Computed density of states near the Fermi level and lattice parameter a across crystals of space group P6_3mc

We report the density of states near the Fermi level and lattice parameter a of 9 crystals of space group P6_3mc, calculated at the PBE+D3(BJ) level with GPAW.

| crystal | DOS within 0.2 eV of the Fermi level (states/eV per atom) | a (Å) |
|---|---|---|
| NbPC2 | 0.73 | 3.015 |
| TaPC2 | 0.70 | 3.042 |
| SnTeS | 0.67 | 3.554 |
| VPC2 | 0.66 | 2.939 |
| NbS2 | 0.56 | 3.317 |
| HfTe2 | 0.30 | 3.878 |
| NbBiC2 | 0.18 | 3.455 |
| TiS2 | 0.18 | 3.362 |
| LiGaGe | 0.08 | 4.182 |

Densities of states near the Fermi level range from 0.08 states/eV per atom for LiGaGe to 0.73 states/eV per atom for NbPC2. A higher density of states near the Fermi level mostly goes with a smaller lattice parameter a, though not in every case. For TaPC2 and VPC2, the trend is reversed: 0.70 states/eV per atom against 0.66 states/eV per atom in density of states near the Fermi level, but 3.042 Å against 2.939 Å in lattice parameter a, so the lattice parameter a of TaPC2 is larger. Likewise, SnTeS shows a higher density of states near the Fermi level than NbS2 (0.67 states/eV per atom versus 0.56 states/eV per atom), while its lattice parameter a (3.554 Å) is larger than that of NbS2 (3.317 Å). Among the 3 crystals that contain phosphorus, the mean density of states near the Fermi level is 0.70 states/eV per atom. For all others it is 0.33 states/eV per atom. Replacing one element by its heavier group neighbour shifts density of states near the Fermi level without a consistent direction: VPC2 0.66 states/eV per atom, NbPC2 0.73 states/eV per atom, TaPC2 0.70 states/eV per atom.